The 10 crystals of space group F-43m below are listed with their elastic constant C12 and mean nearest-neighbour distance, computed by PET-OMat-S in UPET 0.3.1.

| crystal | C12 (GPa) | mean nearest-neighbour distance (Å) |
|---|---|---|
| In2AuBi | 47 | 3.242 |
| Mg2GaTl | 44 | 3.103 |
| YScIr4 | 159 | 2.799 |
| Li2InPd | 53 | 2.775 |
| InNiCuAg | 115 | 2.712 |
| Ni2AuSn | 153 | 2.700 |
| NiCuPdSn | 150 | 2.676 |
| AlNiCuAu | 156 | 2.608 |
| MnZnBe4 | 87 | 2.271 |
| GaFe4S8 | 40 | 2.238 |

The mean nearest-neighbour distance is largest for In2AuBi and smallest for GaFe4S8, at 3.242 Å and 2.238 Å respectively. Within this set, the elastic constant C12 gives no useful indication of the mean nearest-neighbour distance.